Density of states near the Fermi level, substitution energy and change in volume per atom across molybdenum-doped crystals

The following table collects calculated values of the density of states near the Fermi level, substitution energy and change in volume per atom for 9 molybdenum-doped crystals. Each value was obtained with HSE06, as implemented in the unnamed code.

| crystal | crystal structure | defect | DOS within 0.4 eV of the Fermi level (states/eV per atom) | substitution energy (eV) | change in volume (%) |
|---|---|---|---|---|---|
| Rh3W | P6_3/mmc | Mo-doped, cell of 24 atoms | 0.6 | 0.19 | -0.1 |
| Cr23C6 | Fm-3m | Mo-doped, cell of 29 atoms | 0.5 | -0.25 | 1.9 |
| V3Pt | Pm-3n | Mo-doped, cell of 32 atoms | 0.8 | 0.68 | 0.6 |
| HfB2 | P6/mmm | Mo-doped, cell of 24 atoms | 0.1 | 2.43 | -1.8 |
| V3Sn | Pm-3n | Mo-doped, cell of 32 atoms | 0.8 | -0.05 | 0.4 |
| ScB2 | P6/mmm | Mo-doped, cell of 54 atoms | 0.2 | 0.10 | -1.4 |
| Zr5C3N2 | R-3m | Mo-doped, cell of 30 atoms | 0.2 | 3.15 | -1.4 |
| Ti3In3Ir2 | P-62m | Mo-doped, cell of 24 atoms | 0.3 | 2.01 | -0.4 |
| Nb3S4 | P6_3/m | Mo-doped, cell of 28 atoms | 0.3 | 0.89 | -0.3 |

The substitution energy ranges from -0.25 eV for Mo-doped Cr23C6 to 3.15 eV for Mo-doped Zr5C3N2. Where the change in volume per atom is larger, the substitution energy is mostly lower. The tendency does not hold for Mo-doped Nb3S4 and Mo-doped ScB2: Mo-doped Nb3S4 has the larger change in volume per atom, -0.3 % against -1.4 %, but a higher substitution energy, 0.89 eV against 0.10 eV. The defects carry no charge. Their energies are for exchange of atoms with the pure elements.